# Table of minimum direct gap and volume per atom for crystals that contain caesium

The table covers 12 crystals that contain caesium. Their minimum direct gap and volume per atom were not measured but calculated, using r2SCAN+D3(BJ) as implemented in GPAW. The mean atomic mass in the table was not a result of the calculations but followed from the formula.

| crystal | minimum direct gap (eV) | mean atomic mass (u) | volume per atom (Å³) |
|---|---|---|---|
| Cs3AuTe (P6_3/mmc) | 2.31 | 145 | 61.04 |
| Cs2S (rutile) | 1.47 | 99 | 53.83 |
| Cs3Bi (Fm-3m) | 1.32 | 152 | 49.97 |
| CsSnI2Br (P4/mmm) | 0.36 | 117 | 44.75 |
| Cs2SnI4BrCl (I4mm) | 0.65 | 112 | 41.00 |
| CsPbBr3 (cubic perovskite) | 1.90 | 116 | 40.96 |
| CsNaS (P4/nmm) | 3.16 | 63 | 29.59 |
| CsNaF2 (P4/mmm) | 4.92 | 48 | 21.83 |
| Cs2GeF6 (Fm-3m) | 7.30 | 50 | 19.74 |
| CsMgBiH6 (P3m1) | 3.41 | 41 | 19.15 |
| Cs2SiF6 (Fm-3m) | 8.22 | 45 | 19.07 |
| CsBe2BO3F2 (R32) | 6.88 | 28 | 13.37 |

The largest minimum direct gap in the table belonged to Cs2SiF6 (8.22 eV), the smallest to CsSnI2Br (0.36 eV). A larger minimum direct gap tended to go with a smaller volume per atom in this table. Not every pair followed it. Cs3AuTe had a larger minimum direct gap than Cs2SnI4BrCl (2.31 eV against 0.65 eV), but a volume per atom of 61.04 Å³, which was larger than the 41.00 Å³ of Cs2SnI4BrCl. Likewise, Cs2S had a larger minimum direct gap than CsSnI2Br, 1.47 eV compared with 0.36 eV. Its volume per atom, at 53.83 Å³, was nevertheless larger than the 44.75 Å³ recorded for CsSnI2Br. The 4 crystals that contain fluorine had a mean minimum direct gap of 6.83 eV, the others one of 1.82 eV.